The table below covers 14 crystals of the CsCl type. The density and volume per atom in it were calculated with PBEsol+D3(BJ), using GPAW 26.7.0.

```
crystal,density (g/cm³),volume per atom (Å³)
TlCl,7.89,25.23
NaCl,2.51,19.36
YCu,6.62,19.13
InPd,11.14,16.49
AlAu,11.96,15.54
TaRu,15.50,15.11
TiPd,8.64,14.82
TiRh,8.90,14.07
AlPt,13.23,13.94
MnRh,9.99,13.12
AlIr,13.98,13.02
AlRu,8.26,12.87
TiNi,6.98,12.67
AlCu,6.02,12.49
```

Among these crystals, TlCl has the largest volume per atom, 25.23 Å³, while AlCu has the smallest, 12.49 Å³. If you try to match volume per atom against density, nothing systematic comes out here. The density in g/cm³ is 1.6605 times the mean atomic mass in u, divided by the volume per atom in Å³. So two crystals can match in volume per atom and still differ in density: TaRu and TiPd have 15.11 Å³ and 14.82 Å³, but 15.50 g/cm³ and 8.64 g/cm³.